The 8 crystals that contain molybdenum in the table come with their volume per atom, density of states near the Fermi level and formation energy. These are r2SCAN results from VASP.

```json
[
  {"crystal": "Zr3Ru2MoSi3", "structure": "Amm2", "volume per atom (Å³)": 16.10, "DOS within 0.2 eV of the Fermi level (states/eV per atom)": 0.32, "formation energy (eV/atom)": -0.9266},
  {"crystal": "Mo2SiGe", "structure": "Cmmm", "volume per atom (Å³)": 14.88, "DOS within 0.2 eV of the Fermi level (states/eV per atom)": 0.78, "formation energy (eV/atom)": 0.1318},
  {"crystal": "TaVMo2P4", "structure": "Pmm2", "volume per atom (Å³)": 14.50, "DOS within 0.2 eV of the Fermi level (states/eV per atom)": 0.43, "formation energy (eV/atom)": -0.8120},
  {"crystal": "HfNbMo2C2", "structure": "P3m1", "volume per atom (Å³)": 13.69, "DOS within 0.2 eV of the Fermi level (states/eV per atom)": 0.42, "formation energy (eV/atom)": -0.4527},
  {"crystal": "TaMoSiC", "structure": "R3m", "volume per atom (Å³)": 13.56, "DOS within 0.2 eV of the Fermi level (states/eV per atom)": 0.77, "formation energy (eV/atom)": -0.2093},
  {"crystal": "Ta2MoC3", "structure": "P-3m1", "volume per atom (Å³)": 10.90, "DOS within 0.2 eV of the Fermi level (states/eV per atom)": 0.41, "formation energy (eV/atom)": -0.4397},
  {"crystal": "ZrMo3N4", "structure": "P2/m", "volume per atom (Å³)": 10.54, "DOS within 0.2 eV of the Fermi level (states/eV per atom)": 0.44, "formation energy (eV/atom)": -0.7828},
  {"crystal": "W2MoN3", "structure": "Amm2", "volume per atom (Å³)": 10.21, "DOS within 0.2 eV of the Fermi level (states/eV per atom)": 0.50, "formation energy (eV/atom)": -0.2673}
]
```

On the whole, the formation energy is higher in crystals whose density of states near the Fermi level is higher. An example against the trend: TaVMo2P4 has a density of states near the Fermi level of 0.43 states/eV per atom, Ta2MoC3 one of 0.41 states/eV per atom. The formation energy of TaVMo2P4 is -0.8120 eV/atom, which is lower than -0.4397 eV/atom for Ta2MoC3. Averaged over the 3 crystals that contain silicon, the density of states near the Fermi level is 0.62 states/eV per atom. For the rest it is 0.44 states/eV per atom. Mo2SiGe has the highest density of states near the Fermi level here (0.78 states/eV per atom). Zr3Ru2MoSi3 has the lowest (0.32 states/eV per atom).